# Calculated volume per atom, band gap and formation energy of crystals of space group P6_3/mmc that contain oxygen

The following values of the volume per atom, band gap and formation energy refer to 13 crystals of space group P6_3/mmc that contain oxygen and were obtained from r2SCAN calculations performed with the unnamed plane-wave code.

| crystal | volume per atom (Å³) | band gap (eV) | formation energy (eV/atom) |
|---|---|---|---|
| Zn4AlInO7 | 11.5 | 1.785 | -1.987 |
| LiScO2 | 12.5 | 4.344 | -3.079 |
| InAuO2 | 14.7 | 0.286 | -1.170 |
| MgO | 11.0 | 4.093 | -2.910 |
| SrNiO3 | 11.9 | 1.672 | -1.937 |
| LiYO2 | 15.0 | 3.900 | -3.068 |
| LuAuO2 | 15.6 | 2.746 | -2.425 |
| Ba2Mn2As2O | 24.5 | 0.000 | -1.445 |
| NaTaO2 | 10.8 | 1.828 | -2.439 |
| Ga2O3 | 10.2 | 2.851 | -2.006 |
| LiLaO2 | 17.9 | 3.583 | -2.926 |
| ScAuO2 | 13.8 | 2.240 | -2.439 |
| LiGaO2 | 10.7 | 3.381 | -1.973 |

A tendency can be seen for the band gap to be smaller in those crystals whose formation energy is higher. LiGaO2 and NaTaO2 illustrate that the relation is not strict: LiGaO2 has the higher formation energy of the two (-1.973 eV/atom against -2.439 eV/atom), yet the larger band gap (3.381 eV against 1.828 eV). For LiScO2 4.344 eV, LiYO2 3.900 eV, LiLaO2 3.583 eV, which differ only by one element moving down a group of the periodic table, the band gap is smaller at each successive step.